Crystals that contain aluminium: refractive indices at 589 nm with excitons

For 8 crystals that contain aluminium, the refractive indices at 589 nm with excitons below were calculated with HSE06+BSE in VASP. The geometries come from an earlier relaxation with another method, r2SCAN. The formula alone fixes the mean atomic mass, so it is not a result of the calculations.

| crystal | structure | refractive index at 589 nm, with excitons | mean atomic mass (u) |
|---|---|---|---|
| Al2AsP | R3m | 3.3 | 40.0 |
| CaAlAsO | P6_3mc | 2.8 | 39.5 |
| AlSbO3 | R3m | 2.4 | 39.3 |
| GaAlN2 | Pmc2_1 | 2.3 | 31.2 |
| ScAl2GaN4 | P2/m | 2.7 | 28.1 |
| ScAlO3 | R-3c | 2.2 | 24.0 |
| AlN | P4_2/mnm | 2.2 | 20.5 |
| Al2O3 | Cmcm | 1.9 | 20.4 |

Crystals with a higher mean atomic mass mostly have a higher refractive index at 589 nm with excitons. Compare AlSbO3 and ScAl2GaN4: AlSbO3 has the higher mean atomic mass (39.3 u, 28.1 u), but the lower refractive index at 589 nm with excitons (2.4, 2.7). Al2AsP has the highest refractive index at 589 nm with excitons in the table, 3.3. Al2O3 has the lowest refractive index at 589 nm with excitons, 1.9.